# Computed density and maximum zone-centre phonon frequency without LO shift of crystals that contain carbon

Using UPET at the PET-OMAD-S level, we obtain the density and maximum zone-centre phonon frequency without LO shift of 11 crystals that contain carbon, listed in the table. The column for the mean atomic mass follows from each formula and needs no calculation.

```
crystal,density (g/cm³),"max. phonon at Γ, no LO shift (cm⁻¹)",mean atomic mass (u)
Ta4WC5 (C2/m),14.9,689,96.77
Ta4MoC5 (C2/m),13.5,702,87.98
Ta5VC6 (P-3m1),13.4,697,85.65
Ta2NbCN2 (Amm2),11.9,762,82.47
Tl4TeSeC2 (R3m),8.7,457,131.01
WSiC2 (P3m1),8.5,779,58.99
TaV5CN5 (P3m1),8.1,709,43.14
Nb2VC3 (P-3m1),7.4,651,45.46
SiGe3C2 (P6_3/mmc),5.9,364,45.00
Si14GeC (P-42m),2.7,618,29.86
NaLiC2 (Imm2),1.5,1871,13.49
```

Among the crystals, NaLiC2 reaches the highest maximum zone-centre phonon frequency without LO shift with 1871 cm⁻¹, while SiGe3C2 shows the lowest maximum zone-centre phonon frequency without LO shift with 364 cm⁻¹. Comparing the mean atomic mass with the maximum zone-centre phonon frequency without LO shift, we see no consistent pattern. The protocol does not test whether every crystal here can be made. Some are known only from calculations.